We ran revPBE calculations in SIESTA for 10 crystals of space group Cmmm and report their density, formation energy, volume per atom and band gap in the following table. With revPBE, calculated band gaps usually come out smaller than measured values.

```
crystal     density (g/cm³)  formation energy (eV/atom)  volume per atom (Å³)  band gap (eV)
HfTi2Pb3O9            8.571                       -2.30                 13.43           2.15
HfSiO4                7.106                       -2.71                 10.54           1.75
BaSr2Ti3O9            5.221                       -3.11                 12.73           1.74
ZrSiO4                4.741                       -2.65                 10.70           1.31
TiSiO4                4.072                       -2.61                  9.51           1.04
NbVS4                 3.882                       -0.88                 19.40           0.00
Zr2InNiAu             9.442                       -0.50                 19.45           0.00
ZrHfCo4Si4            7.488                       -0.74                 13.70           0.00
Y2MgNiAu              6.750                       -0.57                 22.52           0.00
WMo                  14.375                       -0.01                 16.16           0.00
```

In most cases, the crystal with the larger band gap has the lower formation energy. Against the tendency, the formation energy of HfTi2Pb3O9 is higher than that of BaSr2Ti3O9 (-2.30 eV/atom against -3.11 eV/atom), even though HfTi2Pb3O9 has the larger band gap (2.15 eV against 1.74 eV). The series TiSiO4 1.04 eV, ZrSiO4 1.31 eV, HfSiO4 1.75 eV replaces one element by the next heavier member of its group, and the band gap grows each time.